## Point defects in crystals that contain cadmium and their change in volume per atom, distance to the site's neighbours and density of states near the Fermi level

For 6 point defects in crystals that contain cadmium we calculated the change in volume per atom, distance to the site's neighbours and density of states near the Fermi level with r2SCAN in VASP, and the table collects those values.

| crystal | crystal structure | defect | change in volume (%) | mean distance to neighbours (Å) | DOS within 0.4 eV of the Fermi level (states/eV per atom) |
|---|---|---|---|---|---|
| Nb2Cd3P4 | P-43m | Al-doped, cell of 36 atoms | -1.105 | 2.3877 | 0.54 |
| CdAg | CsCl type | 12.5% Li | -0.797 | 2.8756 | 0.24 |
| CdSn2As2 | R-3m | 25% Mg | -0.570 | 2.8654 | 0.26 |
| Cd4TeSe3 | P4/mmm | Sb-doped, cell of 32 atoms | -0.243 | 2.9160 | 0.27 |
| CdSnSe2 | P4/mmm | Ga-doped, cell of 32 atoms | -0.066 | 3.0270 | 0.17 |
| CdO | rock salt | 12.5% In | 0.979 | 2.2640 | 0.06 |

For distance to the site's neighbours, the two ends are Ga-doped CdSnSe2 at 3.0270 Å and CdO with 12.5% In at 2.2640 Å. Knowing the change in volume per atom of a crystal in this table doesn't really tell you much about its distance to the site's neighbours.